The table lists 13 point defects in crystals that contain aluminium with their maximum atomic spin moment and gap between filled and empty levels. We calculate all values with HSE06@PBE in GPAW. The crystal structures come from an earlier relaxation with PBE.

| crystal | crystal structure | defect | max. spin moment of an atom (μB) | gap between filled and empty levels (eV) |
|---|---|---|---|---|
| AlGaO3 | R32 | 16.7% N | 0.3 | 1.778 |
| AlGa3InN5 | Cm | Ga vacancy (site 1 of 3), cell of 29 atoms | 0.2 | 0.718 |
| GaAlN2 | P3m1 | Ga vacancy, cell of 35 atoms | 0.2 | 0.620 |
| Al3GaO6 | Cm | Al vacancy (site 2 of 3), cell of 29 atoms | 0.4 | 0.896 |
| AlH3 | Pnnm | Al vacancy (site 1 of 2), cell of 47 atoms | 0.1 | 0.746 |
| YAlO3 | R3 | 8.33% P | 0.3 | 1.195 |
| AlF3 | R-3c | Al vacancy, cell of 31 atoms | 0.3 | 0.625 |
| AlGa5Se6 | – | Ga vacancy (site 3 of 3), sheet, cell of 35 atoms | 0.2 | 0.317 |
| AlGa2N3 | P3m1 | N interstitial, cell of 37 atoms | 0.2 | 1.964 |
| AlGaB4N6 | P3m1 | Ge-doped, cell of 48 atoms | 0.2 | 1.295 |
| Al2S3 | P6_1 | Al vacancy (5-fold site), cell of 29 atoms | 0.3 | 1.112 |
| AlN | wurtzite | H interstitial, cell of 49 atoms | 0.1 | 1.190 |
| AlGaInN3 | Pmm2 | Ga vacancy, cell of 23 atoms | 0.3 | 0.576 |

The N interstitial in AlGa2N3 has the largest gap between filled and empty levels in the table, at 1.964 eV. The Ga vacancy in AlGa5Se6 has the smallest, at 0.317 eV. In this table the maximum atomic spin moment and the gap between filled and empty levels show no clear relation.